This entry lists 11 crystals that contain sulfur together with their volume per atom and minimum direct gap, which I obtained from PBE calculations in Quantum ESPRESSO.

```
crystal    structure  volume per atom (Å³)  minimum direct gap (eV)
PbSO3         P2_1/m                  15.5                      3.2
Cu4SO          P-43m                  16.3                      1.2
Rh2S3           R-3c                  16.6                      0.6
ZrS2O6          Pa-3                  16.9                      3.5
MgS              R3m                  23.1                      3.4
ZrHf2TiS8       C222                  23.2                      0.2
Hf4SeS7          R3m                  23.8                      0.6
Zn5Te2S3         R3m                  23.8                      0.3
KYS2            R-3m                  26.2                      3.0
MgCdSeS         Pmm2                  26.4                      1.6
Y4CdAs4S         R3m                  32.6                      1.5
```

I see no clear relation between the minimum direct gap and the volume per atom in this table. Mean minimum direct gap: 2.6 eV over the 3 crystals that contain oxygen, 1.4 eV over the rest. Measured volumes are usually slightly smaller than those from PBE, so the densities given here are likely slightly too low.